We calculate the band gaps of 12 crystals of space group Pm with G0W0@PBE in VASP 6.6.1 and collect the values in the table below. The calculations start from structures already relaxed with PBE+D3(BJ). Unlike the other columns, the mean atomic mass follows directly from the formula.

```
crystal      band gap (eV)  mean atomic mass (u)
ScSb3Te4Se2           0.86                 107.9
W4Se5S3               1.13                 102.2
TaVSe5                1.07                  89.5
Mo4Te3S5              0.54                  77.2
ScNbP2I2              1.28                  75.6
WMo3Se3S5             1.12                  72.4
Mo4TeSeS6             0.86                  65.2
GaInS2                1.90                  62.2
CrWO6                 3.71                  41.5
ZrTiS6                1.48                  41.4
CrTeO6                2.53                  34.4
CrMoO6                4.06                  30.5
```

- The band gap peaks at 4.06 eV for CrMoO6 and bottoms out at 0.54 eV for Mo4Te3S5.
- Crystals with a larger band gap mostly have a lower mean atomic mass.
- Compare W4Se5S3 with Mo4TeSeS6: W4Se5S3 has the larger band gap (1.13 eV versus 0.86 eV) but the higher mean atomic mass (102.2 u versus 65.2 u).
- The 3 crystals that contain chromium have a mean band gap of 3.43 eV, the others one of 1.14 eV.